The table we put together listed the volume per atom and formation energy of 11 crystals that contain carbon, all calculated with PET-MAD-S 1.6 in UPET.

| crystal | structure | volume per atom (Å³) | formation energy (eV/atom) |
|---|---|---|---|
| Si4SnC5 | P3m1 | 11.475 | -0.006 |
| Ti3C2 | P6_3/mmc | 12.385 | -0.802 |
| Cu3SeC | Amm2 | 12.601 | 0.505 |
| TiWC2 | Pmm2 | 10.537 | -0.357 |
| Ta2NbC3 | R32 | 11.623 | -0.317 |
| YRe2SiC | Cmcm | 15.477 | -0.565 |
| Zr2CN | C2/m | 12.610 | -1.581 |
| HfNbC2 | P-6m2 | 11.890 | -0.789 |
| TiTa2AlC2 | P6_3/mmc | 12.932 | -0.788 |
| GePb4C | Cm | 29.054 | 0.585 |
| Nb2Mo2CN3 | P3m1 | 10.575 | -0.700 |

Looking down the volume per atom column, GePb4C came out on top with 29.054 Å³, while TiWC2 was at the other end with 10.537 Å³. We looked for a link between volume per atom and formation energy and, for these crystals, did not find a clear one. Ti3C2 had a volume per atom of 12.385 Å³ and Cu3SeC one of 12.601 Å³, nearly equal, yet the formation energy of Ti3C2 was -0.802 eV/atom and that of Cu3SeC was 0.505 eV/atom.

Calculations like these did not tell us whether all of these crystals can be made, and some of them exist only on paper.